We calculate the density and lattice parameter a of 12 crystals of space group Fm-3m that contain carbon with PBEsol, using VASP, and collect the values in the table below.

| crystal | density (g/cm³) | a (Å) |
|---|---|---|
| In2Ni6C | 9.4 | 7.49 |
| Zn2Ni6C | 8.8 | 7.21 |
| Mn6GaInC2 | 8.1 | 7.62 |
| La6In2CN | 6.7 | 10.24 |
| LaGdC12 | 5.7 | 8.00 |
| CaLaNi2C6 | 5.3 | 7.73 |
| Sc6In2CN | 4.9 | 8.92 |
| Y6AlGaC2 | 4.8 | 9.64 |
| Sc6InSnC2 | 4.8 | 8.99 |
| MgSc6CdC2 | 3.8 | 9.09 |
| Cs2LiIrC6N6 | 3.4 | 10.68 |
| Mg2Sc6C | 2.9 | 9.15 |

The density is highest for In2Ni6C, at 9.4 g/cm³, and lowest for Mg2Sc6C, at 2.9 g/cm³. The table shows a general tendency for the density to decrease as the lattice parameter a increases, although not in every case. The tendency does not hold for La6In2CN and Sc6InSnC2. With 10.24 Å against 8.99 Å, La6In2CN has the larger lattice parameter a, yet its density is higher: 6.7 g/cm³ against 4.8 g/cm³. Splitting the table, we find a mean density of 7.8 g/cm³ for the 3 crystals that contain nickel and of 5.0 g/cm³ for the rest. A close match in lattice parameter a, 7.62 Å for Mn6GaInC2 and 7.73 Å for CaLaNi2C6, comes here with a clear gap in density, 8.1 g/cm³ against 5.3 g/cm³.